Calculated band gaps for crystals that contain phosphorus

We use VASP 6.6.1 with PBE+D3(BJ) to calculate the band gaps of 14 crystals that contain phosphorus. The table shows the results. For the geometry, we rely on a prior relaxation with PBEsol. The mean atomic mass does not come from the calculations. It follows directly from the chemical formula.

```
crystal     structure  mean atomic mass (u)  band gap (eV)
Al2B2PN3           Pm                  18.6           0.00
GaB3P2N2           Cm                  24.0           0.00
Al2BP3          I-4m2                  26.3           0.84
GaInB6P4N4         Cm                  26.8           0.00
Na3PS4          I-43m                  28.5           2.20
Al2AsP            R3m                  40.0           1.38
Al2SbP           P3m1                  51.7           0.32
Ga3InP4            Cm                  56.0           1.22
AlGa4As4P       I-4m2                  63.7           0.98
GaIn2P3          Imm2                  65.4           0.90
Cd2PCl           P3m1                  72.8           0.00
GaIn3SbP3        Pmm2                  78.6           0.00
BaSrPI            R3m                  95.7           1.40
In2BiP            R3m                 117.4           0.00
```

Al2AsP and BaSrPI have nearly the same band gap (1.38 eV and 1.40 eV), but their mean atomic masses differ clearly (40.0 u and 95.7 u). For this set of crystals, knowing the band gap tells us little about the mean atomic mass. Averaged over the 3 crystals that contain nitrogen, the band gap is 0.00 eV. For the remaining crystals, the mean is 0.84 eV.